Results for crystals that contain lutetium: Fermi velocity, volume per atom and density of states near the Fermi level

This page collects calculated Fermi velocity, volume per atom and density of states near the Fermi level for 11 crystals that contain lutetium. The calculations used r2SCAN as implemented in VASP 6.6.1. Only the mean atomic mass is not a calculated value. It is derived from the formula.

\begin{tabular}{lrrrrr}
\hline
crystal & structure & mean Fermi velocity (×10⁵ m/s) & volume per atom (Å³) & mean atomic mass (u) & DOS within 0.2 eV of the Fermi level (states/eV per atom) \\
\hline
LuAlAu & half-Heusler & 2.75 & 22.619 & 133.0 & 1.1 \\
LuYZrTa & Pmm2 & 2.62 & 24.671 & 134.0 & 1.0 \\
LuPt3 & Cu3Au type & 4.15 & 16.718 & 190.1 & 0.7 \\
LuYMgOs & F-43m & 4.65 & 21.241 & 119.6 & 0.6 \\
LuSi2 & P6/mmm & 7.39 & 18.010 & 77.0 & 0.5 \\
LuAu & CsCl type & 7.73 & 21.633 & 186.0 & 0.5 \\
LuSe & rock salt & 9.06 & 21.872 & 127.0 & 0.5 \\
LuS & zinc blende & 6.41 & 25.983 & 103.5 & 0.4 \\
LuPd2Sn & Heusler & 6.12 & 18.567 & 126.6 & 0.4 \\
LuInAu2 & Heusler & 9.43 & 20.267 & 170.9 & 0.4 \\
LuAu2 & I4/mmm & 7.55 & 19.880 & 189.6 & 0.3 \\
\hline
\end{tabular}

The mean atomic mass varies without a clear pattern when the crystals are ordered by volume per atom. LuS has the largest volume per atom, at 25.983 Å³. LuPt3 has the smallest, at 16.718 Å³.